I ran PBE calculations in CP2K 2026.2 on 15 films with (100) faces to get their band gap, electron affinity and ionisation energy. The table gives the results. Before these calculations I relaxed the structures with PBEsol.

| crystal | crystal structure | film | band gap (eV) | electron affinity (eV) | ionisation energy (eV) |
|---|---|---|---|---|---|
| Si3GeC2(100) | Imm2 | 6.2 Å | 0.4 | 4.8 | 5.27 |
| Pb5TeSe4(100) | C2/m | 6.3 Å | 0.5 | 4.0 | 4.50 |
| Al2Ga3Sb4P(100) | Imm2 | 4.2 Å | 0.6 | 4.2 | 4.76 |
| Sc2GeTe2Se2(100) | Imm2 | 5.6 Å | 0.6 | 4.1 | 4.73 |
| Ga5SbAs2P2(100) | Imm2 | 8.0 Å | 0.6 | 4.0 | 4.65 |
| In5P3N2(100) | Imm2 | 5.8 Å | 0.7 | 4.4 | 5.01 |
| Si3Ge2C(100) | Imm2 | 3.6 Å | 0.8 | 4.2 | 4.98 |
| Ga3In2As5(100) | C2 | 13.8 Å | 0.9 | 3.8 | 4.66 |
| Pb5Se3S2(100) | I4/mmm | 8.5 Å | 1.1 | 3.5 | 4.52 |
| Mg3Zn2HgO6(100) | C2 | 14.7 Å | 1.2 | 4.7 | 5.94 |
| TiSiO4(100) | Pmn2_1 | 7.0 Å | 1.6 | 4.4 | 5.97 |
| Zn2TeSe(100) | Pmn2_1 | 6.2 Å | 2.2 | 3.3 | 5.52 |
| WO3(100) | P4/ncc | 5.3 Å | 2.6 | 5.9 | 8.47 |
| HfCdAs2O8(100) | I-4m2 | 10.3 Å | 2.6 | 4.8 | 7.41 |
| CaLi2GeO4(100) | I-42m | 10.3 Å | 3.6 | 3.4 | 6.97 |

As a rule, a higher ionisation energy goes with a larger band gap in this table. Si3GeC2(100) does not fit this: its ionisation energy is higher than that of Pb5Se3S2(100) (5.27 eV against 4.52 eV), yet its band gap is smaller (0.4 eV against 1.1 eV). In this set the band gap is smallest for Si3GeC2(100) (0.4 eV) and largest for CaLi2GeO4(100) (3.6 eV).